Density of states near the Fermi level and Fermi velocity of crystals that contain oxygen

The numbers below are calculated, not measured. They give density of states near the Fermi level and Fermi velocity for 7 crystals that contain oxygen, from LDA runs in VASP 6.6.1. Before these runs, the structures were relaxed with a different method, PBEsol. The mean atomic mass follows from the formula alone. The calculations don't give it.

| crystal | structure | DOS within 0.2 eV of the Fermi level (states/eV per atom) | mean Fermi velocity (×10⁵ m/s) | mean atomic mass (u) |
|---|---|---|---|---|
| ZnCoO2 | R-3m | 0.7 | 1.419 | 39.08 |
| MgCoO2 | P4/mmm | 0.8 | 2.571 | 28.81 |
| MgCuO2 | P-6m2 | 0.5 | 2.944 | 29.96 |
| MgMnO2 | P4/mmm | 0.3 | 3.360 | 27.81 |
| MgFeO2 | P4/mmm | 0.5 | 3.678 | 28.04 |
| In2CO | R-3m | 0.2 | 5.037 | 64.41 |
| LiMoO2 | R-3m | 0.2 | 6.649 | 33.72 |

The Fermi velocity ranges from 1.419 ×10⁵ m/s for ZnCoO2 to 6.649 ×10⁵ m/s for LiMoO2. If you sort by density of states near the Fermi level, the Fermi velocity mostly drops as you go. A higher density of states near the Fermi level tends to mean a lower Fermi velocity. The trend breaks for MgCoO2 and ZnCoO2. Their densities of states near the Fermi level are 0.8 states/eV per atom and 0.7 states/eV per atom, their Fermi velocities 2.571 ×10⁵ m/s and 1.419 ×10⁵ m/s. So MgCoO2 has the higher density of states near the Fermi level but a higher Fermi velocity.